The table lists the net spin moment per atom and density of states near the Fermi level of 8 films that contain nickel. I calculated all values with r2SCAN+rVV10 in VASP. For the structures, I used the result of a relaxation with PBEsol done before these runs.

| crystal | crystal structure | film | net moment per atom (μB) | DOS within 0.2 eV of the Fermi level (states/eV per atom) |
|---|---|---|---|---|
| MnNi2Sn(110) | Heusler | 6.3 Å | 1.19 | 0.49 |
| Fe3NiPt(001) | – | 13 Å, Pt at the surface | 1.96 | 0.60 |
| TlNi2SO(101) | – | 7 Å, O at the surface | 0.47 | 0.61 |
| FeNi(11-20) | WC type | 4.9 Å | 1.90 | 0.63 |
| MnNi2Sb(110) | Heusler | 6.3 Å | 1.17 | 0.69 |
| Fe3Ni2(001) | – | 13 Å, Ni at the surface | 1.96 | 0.75 |
| CoNi(11-20) | R-3m | 3.7 Å | 1.37 | 1.03 |
| TiNi2W(110) | P4/mmm | 3.7 Å | 0.00 | 1.08 |

Knowing the density of states near the Fermi level of a crystal in this set says little about its net spin moment per atom. Fe3NiPt(001) and TlNi2SO(101) have nearly the same density of states near the Fermi level (0.60 states/eV per atom and 0.61 states/eV per atom) but clearly different values of the net spin moment per atom (1.96 μB and 0.47 μB).